With PW91 in SIESTA 5.4.2, the Fermi velocity, mean nearest-neighbour distance, density of states near the Fermi level and density were calculated for 12 crystals that contain platinum. The table collects the results.

```
crystal     structure  mean Fermi velocity (×10⁵ m/s)  mean nearest-neighbour distance (Å)  DOS within 0.2 eV of the Fermi level (states/eV per atom)  density (g/cm³)
ZnPtAs2           R3m                           5.390                                2.445                                                      0.562             7.40
CdPtAs2           R3m                           5.705                                2.481                                                      0.557             7.46
HgPtAs2           R3m                           5.968                                2.488                                                      0.544             8.86
NiPt        CsCl type                           3.162                                2.589                                                      1.716            15.77
Al2Pt    antifluorite                           9.898                                2.589                                                      0.399             7.74
Al2Pt          I4/mmm                           9.868                                2.611                                                      0.239             8.90
CuPt        CsCl type                           3.152                                2.617                                                      1.011            15.56
FePt        CsCl type                           3.152                                2.659                                                      1.401            14.40
PtIr        CsCl type                           3.586                                2.716                                                      1.536            20.84
ZnCdPt2        P4/mmm                          10.720                                2.724                                                      0.223            14.67
PtSn        NiAs type                           9.113                                2.773                                                      0.400            12.37
MnPt3      Cu3Au type                           4.164                                2.782                                                      0.811            17.45
```

- Of all entries, PtIr has the highest density (20.84 g/cm³) and ZnPtAs2 the lowest (7.40 g/cm³).
- Crystals with a larger mean nearest-neighbour distance mostly have a higher density as well, though the rule does not hold for every pair.
- Not every pair follows this. PtSn has a larger mean nearest-neighbour distance than NiPt, 2.773 Å against 2.589 Å, yet its density is lower: 12.37 g/cm³ against 15.77 g/cm³.